## Point defects in crystals that contain tantalum: calculated maximum shift of a host atom and outward shift of the neighbours

The table below lists the maximum shift of a host atom and outward shift of the neighbours of 8 point defects in crystals that contain tantalum, calculated at the EAM level with LAMMPS 22 Jul 2025.

| crystal | crystal structure | defect | max. shift of a host atom (Å) | mean outward shift of neighbours (Å) |
|---|---|---|---|---|
| TaCo3Ni3Mo | Amm2 | Ta-on-Co antisite (site 1 of 2), cell of 32 atoms | 0.2 | 0.048 |
| TaMo | R-3m | Mo-on-Ta antisite (next to 2 Mo and 6 Ta), cell of 32 atoms | 0.0 | 0.004 |
| TaWMo | P3m1 | Mo-on-Ta antisite, cell of 27 atoms | 0.0 | 0.001 |
| Ta3WMo3 | R3m | Ta vacancy (site 1 of 3), cell of 27 atoms | 0.1 | -0.011 |
| Ta2Al5Ag | P4/mmm | Ta-on-Al antisite (next to 8 Al and 4 Ta), cell of 32 atoms | 0.2 | -0.016 |
| TaCo6Mo | P4/mmm | Co vacancy (next to 8 Co and 4 Mo), cell of 31 atoms | 0.3 | -0.066 |
| TaW3 | Fm-3m | W vacancy (next to 4 Ta and 4 W), cell of 31 atoms | 0.1 | -0.071 |
| Ta2W | P4/mmm | W vacancy, cell of 23 atoms | 0.1 | -0.073 |

The outward shift of the neighbours ranges from -0.073 Å for the W vacancy in Ta2W to 0.048 Å for the Ta-on-Co antisite in TaCo3Ni3Mo. The maximum shift of a host atom does not follow the outward shift of the neighbours in any evident way across this set. For the 5 crystals that contain molybdenum, the mean outward shift of the neighbours amounts to -0.005 Å, whereas the other crystals have a mean of -0.053 Å.